**Data brief on crystals of space group Cm that contain phosphorus: band gap and shear modulus**

For 7 crystals of space group Cm that contain phosphorus, I give the band gap and shear modulus below. These are calculated values, obtained with PBEsol as implemented in the unnamed code.

```
crystal,band gap (eV),shear modulus (GPa)
W2P3N,0.0,93.2
In4SbAsP2,0.0,26.3
B4SbAsP2,0.5,125.6
In5BP6,0.6,38.5
Al4SbAs2P,0.8,37.5
Ga5BP6,1.1,61.2
Al5BP6,1.1,53.2
```

There is no evident trend connecting the band gap with the shear modulus in these data. Down the group, the shear modulus goes up and down rather than steadily: Al5BP6 53.2 GPa, Ga5BP6 61.2 GPa, In5BP6 38.5 GPa. Calculated with PBEsol, band gaps tend to come out smaller than measured.